Results for point defects in crystals that contain aluminium: outward shift of the neighbours and defect formation energy

We calculate the outward shift of the neighbours and defect formation energy of 15 point defects in crystals that contain aluminium with MACE-MPA-0+D3(BJ) in MACE 0.3.16, and the table below gives the results.

```
crystal      crystal structure                                                                                         defect  mean outward shift of neighbours (Å)  defect formation energy (eV)
Al2Ga2BP5                  R3m                                             P vacancy (next to 3 B and 1 Ga), cell of 29 atoms                                   0.6                           1.4
Cs2NaAlCl6               Fm-3m                                                                   Cl vacancy, cell of 29 atoms                                   0.2                           3.2
Al5GaAs6                  Pmm2                                                     Al vacancy (site 3 of 3), cell of 23 atoms                                   0.2                           3.6
AlN                   wurtzite                         Al vacancy, −0.5% biaxial strain in the (0001) plane, cell of 35 atoms                                   0.2                           5.7
AlAuC2N4                  C2/m                                                      N vacancy (site 1 of 2), cell of 23 atoms                                   0.2                           1.4
AlP                   wurtzite                                                             Al-on-P antisite, cell of 36 atoms                                   0.1                           2.2
TaAlO4                    Pbcn                                                            Ta-on-Al antisite, cell of 48 atoms                                   0.1                           0.5
Al5AsP4                    I-4                                                            Al-on-As antisite, cell of 40 atoms                                   0.1                           3.0
Al2GaN3                   P3m1                                              Ga-on-Al antisite (site 3 of 4), cell of 48 atoms                                   0.0                           1.9
Al2Se2BrCl                Pmm2  Al vacancy (next to 2 Cl and 4 Se), −1.2% biaxial strain in the (001) plane, cell of 23 atoms                                   0.0                           3.0
Al2Se3                      Cc                                                     Se vacancy (site 2 of 3), cell of 29 atoms                                   0.0                           2.2
ScAlN2                    R-3m                    Al-on-Sc antisite, +2% biaxial strain in the (0001) plane, cell of 32 atoms                                  −0.1                           1.7
AlInP2                     R3m                                                                   In vacancy, cell of 27 atoms                                  −0.3                           2.8
Al3Ga2InAs6                 Pm                                                     As vacancy (site 3 of 6), cell of 23 atoms                                  −0.3                           2.5
Al4SbAs2P                 Pmm2                                                                   Sb vacancy, cell of 31 atoms                                  −0.5                           2.6
```

No clear tendency connects defect formation energy and outward shift of the neighbours in the table. Defect energies refer to neutral defects, with atoms exchanged with the pure elements.